## Formation energy, effective electron mass, band gap and volume per atom of crystals of space group P1

Below you will find 10 crystals of space group P1, together with their formation energy, effective electron mass, band gap and volume per atom. These numbers were calculated using the unnamed code and r2SCAN.

```
crystal       formation energy (eV/atom)  electron mass (mₑ)  band gap (eV)  volume per atom (Å³)
LaYSiGeO7                          -3.14               0.510            5.0                  14.3
YAl6GaO12                          -3.14               0.388            4.7                  10.3
TiSiSnO6                           -2.57               1.213            4.1                  14.6
Sc7Ga5Ge6O30                       -2.61               0.422            4.0                  12.0
SiGeSnO6                           -2.07               0.482            3.7                  14.4
Y2Al2GaInN6                        -1.20               0.395            2.8                  13.5
Si3SnSe7S                          -0.50               1.268            2.3                  27.5
AlIn5SbAs3P2                       -0.38               0.059            0.6                  27.5
ZnCdSn2As2P2                       -0.22               0.045            0.5                  25.4
Hf3TiSe8                           -1.31               1.004            0.5                  22.8
```

Averaged over the 5 crystals that contain oxygen, the volume per atom is 13.1 Å³, compared with 23.3 Å³ for the remaining crystals. The formation energy and the volume per atom tend to rise together in this table, although not without exception. Not every pair follows this. The volume per atom of Y2Al2GaInN6 (13.5 Å³) is smaller than that of TiSiSnO6 (14.6 Å³), even though Y2Al2GaInN6 has a higher formation energy, -1.20 eV/atom against -2.57 eV/atom.

These results do not show whether each crystal can be made in practice, and some of them are known only on paper.